Table of maximum atomic spin moments for crystals of space group P4mm

We calculated the maximum atomic spin moments of 16 crystals of space group P4mm with PBEsol. The calculations were run in VASP, and the results are collected in the table below. The crystal structures were relaxed beforehand with PBE, a different method from the one used for the values here. The mean atomic mass is given from the formula of each crystal. No calculation of the structure enters it.

| crystal | mean atomic mass (u) | max. spin moment of an atom (μB) |
|---|---|---|
| Sc2V2SiGe | 48.8 | 0.17 |
| Co3NiPtSi5 | 57.1 | 0.55 |
| CeTi2Si2Sb | 69.0 | 0.58 |
| CeTi2Ge2Sb | 83.8 | 0.70 |
| ScTaFeCo | 85.2 | 0.71 |
| Ta3VS10 | 65.3 | 0.79 |
| ZrInFeAu | 114.7 | 1.60 |
| Ga2Fe3Co3C | 55.1 | 2.46 |
| FeCo3Ni3Pt | 75.5 | 2.73 |
| HfFeCo3Ni3 | 73.4 | 2.83 |
| Fe2Co2Ni3Pt | 75.1 | 2.88 |
| MnFeCo3Ni3 | 58.0 | 3.08 |
| MnFeCo2Ni2Pt2 | 92.0 | 3.29 |
| MnAlCoCu | 51.1 | 3.35 |
| BaYFeCuO5 | 47.3 | 3.56 |
| MnAlNiPd | 61.8 | 3.69 |

Of the crystals listed, MnAlNiPd has the largest maximum atomic spin moment, at 3.69 μB, and Sc2V2SiGe has the smallest maximum atomic spin moment, at 0.17 μB. Sorting the table by the mean atomic mass leaves the maximum atomic spin moment without any clear pattern. Averaged over the 3 crystals that contain silicon, the maximum atomic spin moment is 0.43 μB, compared with 2.44 μB for the rest. Whether all of these crystals can be prepared is not something these calculations can answer. Some are known only from calculations.